# Density and minimum direct gap of crystals of four elements from calculation

Calculations with VASP at the PBEsol level yielded the density and minimum direct gap reported below for 10 crystals of four elements.

| crystal | structure | density (g/cm³) | minimum direct gap (eV) |
|---|---|---|---|
| LiP2HO6 | R32 | 4.08 | 3.377 |
| Cs2GaTlCl6 | Fm-3m | 4.09 | 2.913 |
| Al2In4SbP5 | Pm | 4.39 | 0.266 |
| Cd2MoSiO7 | Cm | 5.07 | 2.415 |
| CdCu2SiSe4 | I-42m | 5.50 | 0.347 |
| Zn3In2GeO8 | Cm | 6.30 | 0.945 |
| Sr2YTaO6 | I4/m | 6.44 | 3.896 |
| HfTlCu3Se4 | P-43m | 6.46 | 1.784 |
| LuMgAlO4 | I4mm | 6.48 | 1.905 |
| ZrAl2PbO6 | P4/mmm | 7.34 | 2.643 |

The highest density in the table is found for ZrAl2PbO6, at 7.34 g/cm³, and the lowest for LiP2HO6, at 4.08 g/cm³. Within this table, the minimum direct gap and the density show no clear relation to each other.